### Calculated distance to the site's neighbours and change in volume per atom of point defects in crystals that contain oxygen

CP2K 2026.2 was used with LDA to calculate the distance to the site's neighbours and change in volume per atom of the 9 point defects in crystals that contain oxygen tabulated below.

| crystal | crystal structure | defect | mean distance to neighbours (Å) | change in volume (%) |
|---|---|---|---|---|
| CsSbO3 | cubic perovskite | 25% Sn | 2.1158 | −0.1 |
| CdGeO3 | R-3 | 25% Sb | 2.5828 | 7.2 |
| ZnAl4CdO8 | F-43m | 12.5% Ge | 2.0377 | 2.5 |
| YScO3 | R3c | 8.33% Cl | 2.6380 | 6.5 |
| MgO2 | Pa-3 | Bi-doped, cell of 48 atoms | 2.3297 | 4.0 |
| GeO2 | rutile | 12.5% Se | 1.9864 | 3.5 |
| Y4AsClO4 | P2/m | 12.5% N | 2.2062 | 1.2 |
| SnSe2O6 | Pa-3 | Ge-doped, cell of 36 atoms | 1.8735 | −4.2 |
| PbO2 | Pa-3 | 6.25% Ge | 1.9312 | −2.2 |

The largest change in volume per atom in the table belongs to CdGeO3 with 25% Sb (7.2 %), and the smallest to Ge-doped SnSe2O6 (−4.2 %). There is a broad tendency for a larger change in volume per atom to go with a larger distance to the site's neighbours. The trend does not hold for GeO2 with 12.5% Se and CsSbO3 with 25% Sn. Although GeO2 with 12.5% Se has the larger change in volume per atom of the two (3.5 % versus −0.1 %), its distance to the site's neighbours of 1.9864 Å is smaller than that of CsSbO3 with 25% Sn (2.1158 Å).